**Films that contain antimony: ionisation energy and surface energy**

This table holds 8 films that contain antimony. For each one it gives the ionisation energy and surface energy, as calculated with r2SCAN in the unnamed code.

```
crystal	crystal structure	film	ionisation energy (eV)	surface energy (J/m²)
Al2Ga3SbP4(11-20)	R3m	3.9 Å	5.8	0.61
GaAlSb2(110)	I-42d	4.3 Å	5.2	0.50
GaCdSbSe(11-20)	R3m	15.1 Å	5.2	0.43
CaMg2Sb2(10-11)	P-3m1	7.1 Å	5.1	0.78
Ga4BSb2As3(11-20)	R3m	8.0 Å	4.9	0.61
AuSbTe(110)	C2/c	12.6 Å	4.9	0.21
InBiSbAs(11-20)	R3m	4.1 Å	4.4	0.16
Sr2MgSb2(100)	Cmc2_1	9.5 Å	3.8	0.80
```

Knowing the ionisation energy of a crystal here does not tell us much about its surface energy. Of all crystals here, Sr2MgSb2(100) has the highest surface energy. Its value is 0.80 J/m². The lowest surface energy belongs to InBiSbAs(11-20), with 0.16 J/m².